## Band gap, electron affinity and ionisation energy of films that contain nitrogen

Below are calculated band gap, electron affinity and ionisation energy for 9 films that contain nitrogen. Method: LDA, program: SIESTA. Structures: relaxed earlier with PBEsol, then used as they were.

```json
[
  {"crystal": "Si3N4(0001)", "crystal structure": "P6_3/m", "film": "5.8 Å", "band gap (eV)": 2.272, "electron affinity (eV)": 4.096, "ionisation energy (eV)": 6.4},
  {"crystal": "ZnSiN2(010)", "crystal structure": "Pna2_1", "film": "15.6 Å", "band gap (eV)": 2.861, "electron affinity (eV)": 3.399, "ionisation energy (eV)": 6.3},
  {"crystal": "Ga3AlN4(010)", "crystal structure": "Cm", "film": "7.9 Å", "band gap (eV)": 2.024, "electron affinity (eV)": 3.990, "ionisation energy (eV)": 6.0},
  {"crystal": "MgSiN2(110)", "crystal structure": "–", "film": "10 Å, Mg at the surface", "band gap (eV)": 2.704, "electron affinity (eV)": 2.743, "ionisation energy (eV)": 5.4},
  {"crystal": "NaPN2(110)", "crystal structure": "I-42d", "film": "10.5 Å", "band gap (eV)": 2.858, "electron affinity (eV)": 2.509, "ionisation energy (eV)": 5.4},
  {"crystal": "Ge15Sb2N18(0001)", "crystal structure": "–", "film": "8 Å, Sb at the surface", "band gap (eV)": 0.711, "electron affinity (eV)": 4.493, "ionisation energy (eV)": 5.2},
  {"crystal": "Ta3N5(001)", "crystal structure": "Cmcm", "film": "10.2 Å", "band gap (eV)": 1.058, "electron affinity (eV)": 3.761, "ionisation energy (eV)": 4.8},
  {"crystal": "GaAlN2(110)", "crystal structure": "P4/mmm", "film": "18.6 Å", "band gap (eV)": 0.588, "electron affinity (eV)": 4.083, "ionisation energy (eV)": 4.7},
  {"crystal": "YSc2N3(010)", "crystal structure": "Immm", "film": "4.6 Å", "band gap (eV)": 0.365, "electron affinity (eV)": 2.765, "ionisation energy (eV)": 3.1}
]
```

The largest band gap belongs to ZnSiN2(010) (2.861 eV), the smallest to YSc2N3(010) (0.365 eV). As a rule, though with exceptions, the band gap is larger where the ionisation energy is higher. Si3N4(0001) and NaPN2(110) go against this. Si3N4(0001) has the higher ionisation energy of the two (6.4 eV against 5.4 eV), yet its band gap is smaller: 2.272 eV against 2.858 eV. Averaged over the 3 crystals that contain silicon, the band gap is 2.612 eV. For the rest it is 1.267 eV.